### Density of states near the Fermi level and maximum shift of a host atom for a set of magnesium vacancies

For 8 magnesium vacancies I computed the density of states near the Fermi level and maximum shift of a host atom with r2SCAN in the unnamed plane-wave code, and the results are collected in the table below.

```
crystal   crystal structure                                                defect  DOS within 0.4 eV of the Fermi level (states/eV per atom)  max. shift of a host atom (Å)
Mg4Pd3                  R-3  Mg vacancy (next to 2 Mg and 6 Pd), cell of 27 atoms                                                      0.375                            2.5
YMgAg                 P-62m            Mg vacancy (9-fold site), cell of 26 atoms                                                      0.841                            0.8
Mg2BiO4              spinel                          Mg vacancy, cell of 27 atoms                                                      0.170                            0.3
LaMgGa                P-62m                          Mg vacancy, cell of 26 atoms                                                      0.492                            0.2
LiMg14Sn               Amm2            Mg vacancy (site 6 of 7), cell of 31 atoms                                                      0.362                            0.1
MgAl2Cu                Cmcm                          Mg vacancy, cell of 31 atoms                                                      0.273                            0.1
LiMg14Zr               Amm2            Mg vacancy (site 1 of 7), cell of 31 atoms                                                      0.459                            0.0
CaMg2              P6_3/mmc            Mg vacancy (6-fold site), cell of 35 atoms                                                      0.615                            0.0
```

The maximum shift of a host atom does not follow the density of states near the Fermi level in any clear way in this set. The density of states near the Fermi level is highest for the Mg vacancy in YMgAg, at 0.841 states/eV per atom, and lowest for the Mg vacancy in Mg2BiO4, at 0.170 states/eV per atom.